For each of 16 crystals of the CdI2 type, the table gives the elastic constant C11, elastic constant C13 and lattice parameter a as calculated with PET-OMAD-S in UPET 0.3.1.

| crystal | C11 (GPa) | C13 (GPa) | a (Å) |
|---|---|---|---|
| LiCu2 | 163.7 | 35.59 | 2.540 |
| IrRu2 | 670.5 | 155.52 | 2.677 |
| LiAu2 | 189.7 | 57.73 | 2.827 |
| Ta2C | 422.5 | 148.52 | 3.099 |
| CaSi2 | 121.5 | 39.40 | 3.872 |
| SrSi2 | 117.0 | 34.64 | 3.955 |
| NaGe2 | 85.3 | 16.30 | 4.017 |
| PtTe2 | 150.7 | 51.69 | 4.044 |
| PdTe2 | 131.0 | 58.11 | 4.091 |
| Al2Mo | 262.6 | 62.91 | 4.382 |
| NbRe2 | 430.3 | 218.80 | 4.424 |
| NbMo2 | 321.0 | 187.65 | 4.469 |
| Ta2Mo | 280.4 | 170.92 | 4.521 |
| Nb2Mo | 242.4 | 159.02 | 4.523 |
| SrPb2 | 55.8 | 15.95 | 4.869 |
| BaPb2 | 53.1 | 20.46 | 4.967 |

The lattice parameter a ranges from 2.540 Å for LiCu2 to 4.967 Å for BaPb2. Sorting by elastic constant C11 does not bring the values of lattice parameter a into any recognizable order. For the 4 members that contain molybdenum, the mean lattice parameter a is 4.474 Å. For all other members it is 3.782 Å.